The table lists 6 films that contain silver. For each, it gives the electron affinity, ionisation energy and band gap. All values were calculated with PBE0@PBE in GPAW 26.7.0. A separate method was used for the structures. They were relaxed with r2SCAN first.

\begin{tabular}{lrrrrr}
\hline
crystal & crystal structure & film & electron affinity (eV) & ionisation energy (eV) & band gap (eV) \\
\hline
AgReO4(001) & I4\_1/a & 8.7 Å & 4.43 & 8.9 & 4.5 \\
AgGaS2(110) & I-42d & 12.0 Å & 3.71 & 7.2 & 3.5 \\
AgCl(001) & rock salt & 21.8 Å & 3.83 & 7.0 & 3.2 \\
Ag3PS4(100) & Pmn2\_1 & 3.8 Å & 2.93 & 6.4 & 3.5 \\
TlAgSe(010) & Pnma & 9.2 Å & 3.19 & 5.7 & 2.5 \\
BaAgAs(11-20) & P6\_3/mmc & 9.0 Å & 2.50 & 4.1 & 1.6 \\
\hline
\end{tabular}

AgReO4(001) has the highest ionisation energy in the table, at 8.9 eV. BaAgAs(11-20) has the lowest, at 4.1 eV. The band gap tends to follow the ionisation energy. Crystals whose ionisation energy is higher mostly have a band gap that is larger. Not every pair fits. AgCl(001) has the higher ionisation energy, 7.0 eV compared with 6.4 eV for Ag3PS4(100). Its band gap, 3.2 eV, is smaller than the 3.5 eV of Ag3PS4(100).